Band gap, surface energy and work function: calculated values for films with (11-20) faces

The table lists the band gap, surface energy and work function of 9 films with (11-20) faces, calculated with PBEsol in Quantum ESPRESSO.

\begin{tabular}{lrrrrr}
\hline
crystal & crystal structure & film & band gap (eV) & surface energy (J/m²) & work function (eV) \\
\hline
LaCoO3(11-20) & R-3c & 5.4 Å & 0.00 & 1.17 & 4.532 \\
Al2CS(11-20) & R3m & 5.2 Å & 0.00 & 1.45 & 4.458 \\
SiC3(11-20) & R3m & 7.1 Å & 0.00 & 2.28 & 5.064 \\
Ti(11-20) & P6/mmm & 6.8 Å & 0.00 & 2.31 & 4.457 \\
NbSi3C4(11-20) & P3m1 & 4.7 Å & 0.00 & 2.39 & 4.633 \\
CrMoCN(11-20) & P3m1 & 4.2 Å & 0.00 & 2.93 & 4.379 \\
HfTiCN(11-20) & R-3m & 7.8 Å & 0.00 & 3.36 & 3.393 \\
TiTaCN(11-20) & R3m & 4.6 Å & 0.00 & 3.40 & 3.966 \\
TiNbC2(11-20) & R-3m & 9.3 Å & 0.00 & 3.73 & 3.958 \\
\hline
\end{tabular}

Crystals with a larger work function tend to have a lower surface energy. SiC3(11-20) and LaCoO3(11-20) run against this tendency. Although the work function of SiC3(11-20) is larger, 5.064 eV as against 4.532 eV, its surface energy (2.28 J/m²) is higher than that of LaCoO3(11-20) (1.17 J/m²). No crystal in the table exceeds the surface energy of TiNbC2(11-20), which is 3.73 J/m², and none falls below that of LaCoO3(11-20), which is 1.17 J/m². Averaged over the 4 crystals that contain titanium, the surface energy is 3.20 J/m², compared with 2.04 J/m² for the rest.